## Calculated surface energy, mean nearest-neighbour distance and density of states near the Fermi level of films with (0001) faces

Calculations with r2SCAN in VASP 6.6.1 gave the surface energy, mean nearest-neighbour distance and density of states near the Fermi level of the 15 films with (0001) faces shown below.

```
crystal,crystal structure,film,surface energy (J/m²),mean nearest-neighbour distance (Å),DOS within 0.2 eV of the Fermi level (states/eV per atom)
Zr3Al(0001),P6_3/mmc,5.0 Å,1.77,2.929,1.854
HfTi3(0001),P6_3/mmc,7.0 Å,2.15,2.840,1.850
Hf(0001),hcp,7.5 Å,2.03,3.043,1.726
Ti(0001),hcp,11.6 Å,2.19,2.776,1.380
TiNi3(0001),P6_3/mmc,6.2 Å,2.41,2.478,1.209
V3S4(0001),P6_3/m,6.4 Å,0.93,2.250,0.680
WMo2(0001),CdI2 type,10.9 Å,3.25,2.600,0.625
TaGe2(0001),P6_222,4.5 Å,1.70,2.619,0.540
Li(0001),R-3m,5.0 Å,0.53,2.926,0.502
In(0001),hcp,13.2 Å,0.39,3.273,0.477
Ga(0001),R-3m,6.1 Å,0.61,2.505,0.413
Cu3Sn(0001),P6_3/mmc,6.4 Å,1.06,2.620,0.385
Ag(0001),R-3m,21.3 Å,0.90,2.887,0.281
AgAu2(0001),CdI2 type,14.1 Å,0.75,2.893,0.260
Bi(0001),R-3m,11.6 Å,0.17,3.073,0.117
```

Where the density of states near the Fermi level is higher, the surface energy is mostly higher too. Compare Zr3Al(0001) and WMo2(0001). The density of states near the Fermi level is higher for Zr3Al(0001) (1.854 states/eV per atom) than for WMo2(0001) (0.625 states/eV per atom), while the surface energy is lower for Zr3Al(0001) (1.77 J/m²) than for WMo2(0001) (3.25 J/m²). Likewise, the density of states near the Fermi level of Li(0001) is higher than that of Cu3Sn(0001) (0.502 states/eV per atom against 0.385 states/eV per atom), but its surface energy, at 0.53 J/m², is lower than that of Cu3Sn(0001) (1.06 J/m²). WMo2(0001) shows the highest surface energy of the set, 3.25 J/m², and Bi(0001) the lowest, 0.17 J/m².